### Calculated volume per atom, effective electron mass and density of crystals that contain fluorine

For 6 crystals that contain fluorine, the table gives volume per atom, effective electron mass and density. The values come from PBE+D3 calculations run in GPAW 26.7.0. The mean atomic mass follows directly from each formula and is not a result of the calculations.

```
crystal           mean atomic mass (u)  volume per atom (Å³)  electron mass (mₑ)  density (g/cm³)
CsKMg2F6 (Fm-3m)                    33                  14.3                0.48            3.896
K2SiF6 (Fm-3m)                      24                  15.0                0.57            2.715
BaClF (P4/nmm)                      64                  23.7                0.56            4.477
SrClF (P4/nmm)                      47                  20.0                0.57            3.934
BaSrCl2F2 (Imma)                    56                  22.0                0.58            4.208
ZnF2 (rutile)                       34                  11.9                0.43            4.793
```

The density is highest for ZnF2 and lowest for K2SiF6, at 4.793 g/cm³ and 2.715 g/cm³ respectively. As a rule, the entries with a higher mean atomic mass are also those with a higher density.

BaSrCl2F2 and ZnF2 go against this: BaSrCl2F2 has the higher mean atomic mass of the two (56 u against 34 u), yet its density is lower, 4.208 g/cm³ against 4.793 g/cm³. BaSrCl2F2 is the less dense of the two even with heavier atoms. The reason is the room they take, 22.0 Å³ per atom compared with 11.9 Å³ for ZnF2, because density is mass per atom over volume per atom.